## Mean nearest-neighbour distance and maximum zone-centre phonon frequency without LO shift of crystals of space group P6_3mc

Here we have 17 crystals of space group P6_3mc, and for each one the table lists the mean nearest-neighbour distance and maximum zone-centre phonon frequency without LO shift, all calculated with PET-MAD-S 1.6 in UPET.

```
crystal    mean nearest-neighbour distance (Å)  max. phonon at Γ, no LO shift (cm⁻¹)
ZnTe                                      2.64                                196.22
NaHgP                                     2.65                                222.74
ZnHgSe2                                   2.51                                227.28
ZnCdSe2                                   2.51                                233.25
CaGa2GeTe                                 2.67                                240.46
HgS                                       2.57                                279.13
MgZnSe2                                   2.49                                334.70
NbTlSi2                                   2.59                                418.00
BeAuSb                                    2.48                                442.35
LiAlPCl                                   2.32                                556.80
LiAlPBr                                   2.35                                585.16
VSbC2                                     2.03                                632.37
Ti2MoSiC2                                 2.20                                634.34
HfTiC2                                    2.08                                688.49
LiAlPF                                    2.07                                721.65
AuCSN                                     1.56                               2124.15
LiCSN                                     1.48                               2136.31
```

- Broadly, crystals with a higher maximum zone-centre phonon frequency without LO shift have a smaller mean nearest-neighbour distance, though not every pair follows this.
- Not every pair fits. With 418.00 cm⁻¹, NbTlSi2 has a higher maximum zone-centre phonon frequency without LO shift than ZnHgSe2 (227.28 cm⁻¹), and still its mean nearest-neighbour distance of 2.59 Å is larger than that of ZnHgSe2, 2.51 Å.
- Of all the crystals here, CaGa2GeTe gives the largest mean nearest-neighbour distance, 2.67 Å, and LiCSN the smallest mean nearest-neighbour distance, 1.48 Å.
- Here is a group trend. Moving one element down its column of the periodic table, the mean nearest-neighbour distance grows each time: LiAlPF 2.07 Å, LiAlPCl 2.32 Å, LiAlPBr 2.35 Å.